Below you will find 8 crystals of space group Pmmm, together with their effective hole mass and band gap. These numbers were calculated using VASP 6.6.1 and mBJ. A separate method, PBE, was used to relax the crystal structures before these calculations were run. The mean atomic mass in the table is not a result of the calculations. It follows directly from the chemical formula.

<table>
<tr><th>crystal</th><th>hole mass (mₑ)</th><th>band gap (eV)</th><th>mean atomic mass (u)</th></tr>
<tr><td>GeSn3O8</td><td>2.120</td><td>2.04</td><td>46</td></tr>
<tr><td>SiGe2SnO8</td><td>1.752</td><td>3.06</td><td>35</td></tr>
<tr><td>SiGeSn2O8</td><td>2.119</td><td>2.52</td><td>39</td></tr>
<tr><td>TiSi2SnO8</td><td>2.104</td><td>2.38</td><td>29</td></tr>
<tr><td>HfSi2SnO8</td><td>2.401</td><td>3.33</td><td>40</td></tr>
<tr><td>ZrHfTiGeO8</td><td>2.160</td><td>2.89</td><td>43</td></tr>
<tr><td>Si2GeSnO8</td><td>1.931</td><td>3.42</td><td>31</td></tr>
<tr><td>SrHfTiPbO6</td><td>0.608</td><td>3.03</td><td>62</td></tr>
</table>

- Knowing the band gap of a crystal in this table tells us little about its effective hole mass.
- The largest effective hole mass in this table is that of HfSi2SnO8, 2.401 mₑ, while the smallest is that of SrHfTiPbO6, 0.608 mₑ.
- The band gap of SiGe2SnO8 is 3.06 eV, very close to the 3.03 eV of SrHfTiPbO6. Their effective hole mass, on the other hand, is quite different, at 1.752 mₑ and 0.608 mₑ.